**Table of crystals that contain arsenic with mean nearest-neighbour distance, density and density of states near the Fermi level**

The numbers below are calculated, not measured: mean nearest-neighbour distance, density and density of states near the Fermi level for 6 crystals that contain arsenic, obtained with PBEsol+SOC in the unnamed code.

```json
[
  {"crystal": "Sc2Al2As3N (I4/mmm)", "mean nearest-neighbour distance (Å)": 2.317, "density (g/cm³)": 4.6, "DOS within 0.2 eV of the Fermi level (states/eV per atom)": 0.17},
  {"crystal": "Sc2Ga2As3N (I4/mmm)", "mean nearest-neighbour distance (Å)": 2.341, "density (g/cm³)": 5.6, "DOS within 0.2 eV of the Fermi level (states/eV per atom)": 0.19},
  {"crystal": "Ni2SbAs (P-6m2)", "mean nearest-neighbour distance (Å)": 2.455, "density (g/cm³)": 8.5, "DOS within 0.2 eV of the Fermi level (states/eV per atom)": 0.53},
  {"crystal": "BaPdAs (P-6m2)", "mean nearest-neighbour distance (Å)": 2.801, "density (g/cm³)": 7.0, "DOS within 0.2 eV of the Fermi level (states/eV per atom)": 0.67},
  {"crystal": "TlAs (CsCl type)", "mean nearest-neighbour distance (Å)": 3.106, "density (g/cm³)": 10.1, "DOS within 0.2 eV of the Fermi level (states/eV per atom)": 0.61},
  {"crystal": "ThAs (CsCl type)", "mean nearest-neighbour distance (Å)": 3.119, "density (g/cm³)": 10.9, "DOS within 0.2 eV of the Fermi level (states/eV per atom)": 0.82}
]
```

There is a general tendency for the density of states near the Fermi level to be higher when the mean nearest-neighbour distance is larger, but it is a tendency, not a strict rule. TlAs and BaPdAs go against the trend. The mean nearest-neighbour distance is larger for TlAs (3.106 Å versus 2.801 Å), but the density of states near the Fermi level of TlAs (0.61 states/eV per atom) is lower than that of BaPdAs (0.67 states/eV per atom). The density of states near the Fermi level ranges from 0.17 states/eV per atom for Sc2Al2As3N up to 0.82 states/eV per atom for ThAs.